Let's look at 12 crystals of space group R3. We use Quantum ESPRESSO with PBEsol to calculate their density of states near the Fermi level and net spin moment per atom, and the table sums them up.

| crystal | DOS within 0.2 eV of the Fermi level (states/eV per atom) | net moment per atom (μB) |
|---|---|---|
| Fe3PdPt3 | 0.858 | 1.461 |
| TiFe3O6 | 0.517 | 1.000 |
| NbCr2AlS6 | 0.331 | 0.406 |
| TiV2RuO6 | 0.487 | 0.399 |
| V2CdSnO6 | 0.622 | 0.200 |
| Ti2AlGaO6 | 0.511 | 0.200 |
| GaCo4Ge3 | 0.738 | 0.122 |
| CdCuSn2O6 | 0.345 | 0.100 |
| ZnCuSn2O6 | 0.407 | 0.100 |
| Al2RuBiO6 | 0.428 | 0.100 |
| Ti3GaO6 | 0.625 | 0.062 |
| TiFe2BiO6 | 0.767 | 0.013 |

Knowing the net spin moment per atom of a crystal here tells us little about its density of states near the Fermi level. The 3 crystals that contain iron have a mean net spin moment per atom of 0.825 μB, and the others have one of 0.188 μB. Fe3PdPt3 has the largest net spin moment per atom in the table, 1.461 μB, and TiFe2BiO6 has the smallest, 0.013 μB.